**Calculated formation energy and bulk modulus for crystals that contain tin**

This table covers 9 crystals that contain tin. Their formation energy and bulk modulus come from r2SCAN calculations run in VASP.

| crystal | structure | formation energy (eV/atom) | bulk modulus (GPa) |
|---|---|---|---|
| Co2IrSn3 | Cmmm | −0.0607 | 155 |
| SnP | rock salt | 0.0065 | 81 |
| Si2GeSn | Fmm2 | 0.1900 | 68 |
| In2CdSnAsP3 | Cm | −0.2741 | 64 |
| SiSn | P3m1 | 0.1589 | 64 |
| Mn3Sn | Cu3Au type | −0.0048 | 60 |
| Sn4Te3S | Pm-3m | −0.2325 | 46 |
| CaSnPb2 | P4/mmm | −0.3846 | 44 |
| K2SnCl6 | Fm-3m | −1.7005 | 17 |

At 0.1900 eV/atom, the formation energy of Si2GeSn is the highest in the set, and at −1.7005 eV/atom, that of K2SnCl6 is the lowest. In most pairs, the crystal with the higher bulk modulus also has the higher formation energy. The tendency fails for Co2IrSn3 and SiSn. Although Co2IrSn3 has the higher bulk modulus, 155 GPa against 64 GPa, its formation energy of −0.0607 eV/atom is lower than the 0.1589 eV/atom of SiSn.